Values of density and volume per atom for crystals of two elements

Calculations with PBE, performed in VASP 6.6.1, provide the density and volume per atom of the 17 crystals of two elements shown below.

| crystal | density (g/cm³) | volume per atom (Å³) |
|---|---|---|
| NaOs2 (C2) | 13.44 | 16.6 |
| Hf4C3 (I-43m) | 13.37 | 13.3 |
| Re2Sb3 (P-3m1) | 11.77 | 20.8 |
| CuW (zinc blende) | 10.24 | 20.1 |
| ZnTl2 (I4mm) | 9.11 | 28.8 |
| TaSi2 (R3m) | 6.72 | 19.5 |
| GaN (P6_222) | 6.46 | 10.8 |
| TaH4 (P-3m1) | 6.33 | 9.7 |
| Y2F3 (P-4m2) | 4.79 | 16.3 |
| Be2Sb (Immm) | 4.66 | 16.6 |
| RuSi4 (Pm-3m) | 3.64 | 19.4 |
| SiC3 (Cu3Au type) | 3.21 | 8.3 |
| Ba2Na (I4_1/amd) | 2.84 | 58.0 |
| Rb4O (I4/m) | 2.69 | 44.2 |
| Rb2Sn (Pnnm) | 2.68 | 59.8 |
| BC5 (P6/mmm) | 2.45 | 8.0 |
| Na2H (Fmmm) | 1.15 | 22.6 |

Knowing the volume per atom of a crystal in this table gives little indication of its density. Mean atomic mass divided by volume per atom gives the density. When the mass is in u and the volume in Å³, a factor of 1.6605 converts this to g/cm³.